For each of 8 crystals with the wurtzite structure, bulk modulus and lattice parameter a are given. These were obtained with PW91, run in SIESTA 5.4.2.

```json
[
  {"crystal": "BP", "bulk modulus (GPa)": 157.9, "a (Å)": 3.2254},
  {"crystal": "ZnO", "bulk modulus (GPa)": 144.0, "a (Å)": 3.2756},
  {"crystal": "MgO", "bulk modulus (GPa)": 65.3, "a (Å)": 3.3597},
  {"crystal": "InN", "bulk modulus (GPa)": 115.0, "a (Å)": 3.6124},
  {"crystal": "InP", "bulk modulus (GPa)": 60.6, "a (Å)": 4.2237},
  {"crystal": "InAs", "bulk modulus (GPa)": 48.5, "a (Å)": 4.3748},
  {"crystal": "HgSe", "bulk modulus (GPa)": 58.9, "a (Å)": 4.4120},
  {"crystal": "InSb", "bulk modulus (GPa)": 37.1, "a (Å)": 4.6940}
]
```

At 157.9 GPa, the bulk modulus of BP is the highest in the table. The lowest is that of InSb, at 37.1 GPa. A tendency is seen: as the lattice parameter a rises, the bulk modulus mostly falls. Compare InN (lattice parameter a 3.6124 Å, bulk modulus 115.0 GPa) with MgO (lattice parameter a 3.3597 Å, bulk modulus 65.3 GPa). InN has the larger lattice parameter a, yet the higher bulk modulus.